The ionisation energy and band gap of 13 films with (11-20) faces have been calculated with HSE06, using VASP 6.6.1. The results are collected in the following table. Relaxation of the crystal structures was carried out earlier with PBE.

| crystal | crystal structure | film | ionisation energy (eV) | band gap (eV) |
|---|---|---|---|---|
| Al2AsP(11-20) | P3m1 | 11.9 Å | 5.94 | 2.315 |
| Si2GeSn(11-20) | P3m1 | 6.2 Å, H-capped | 5.50 | 2.674 |
| Zn2SeS(11-20) | P3m1 | 7.9 Å | 6.68 | 3.413 |
| In2SbAs(11-20) | P3m1 | 4.5 Å | 5.54 | 2.192 |
| HgZnTe2(11-20) | R3m | 11.3 Å | 5.54 | 1.478 |
| SrCeO3(11-20) | P3m1 | 3.9 Å | 5.41 | 3.753 |
| CdHgTeS(11-20) | P3m1 | 8.9 Å | 6.05 | 1.792 |
| LuY2Ni3Sb3(11-20) | P3m1 | 9.0 Å | 3.70 | 0.478 |
| Li3LaSbP(11-20) | P3m1 | 8.9 Å | 4.13 | 1.338 |
| Si(11-20) | R-3 | 16.5 Å, H-capped | 4.68 | 0.821 |
| ZnCdSeS(11-20) | P3m1 | 8.2 Å | 6.49 | 2.781 |
| InAlN2(11-20) | P3m1 | 6.7 Å | 6.09 | 2.129 |
| SnPbTe2(11-20) | R-3m | 9.2 Å | 4.94 | 1.183 |

Of all entries, SrCeO3(11-20) has the largest band gap, at 3.753 eV, while LuY2Ni3Sb3(11-20) has the smallest, at 0.478 eV. Crystals with a larger band gap tend to have a higher ionisation energy as well. An exception is found in SrCeO3(11-20) and InAlN2(11-20): the band gap of SrCeO3(11-20) is larger (3.753 eV against 2.129 eV), yet its ionisation energy is lower (5.41 eV against 6.09 eV). A deviation of the same kind is observed for Si2GeSn(11-20) relative to CdHgTeS(11-20). The band gap of Si2GeSn(11-20) is larger, at 2.674 eV against 1.792 eV, but a lower ionisation energy is obtained for it (5.50 eV against 6.05 eV). Averaged over the 3 crystals that contain antimony, the band gap is 1.336 eV, while the remaining crystals average 2.234 eV.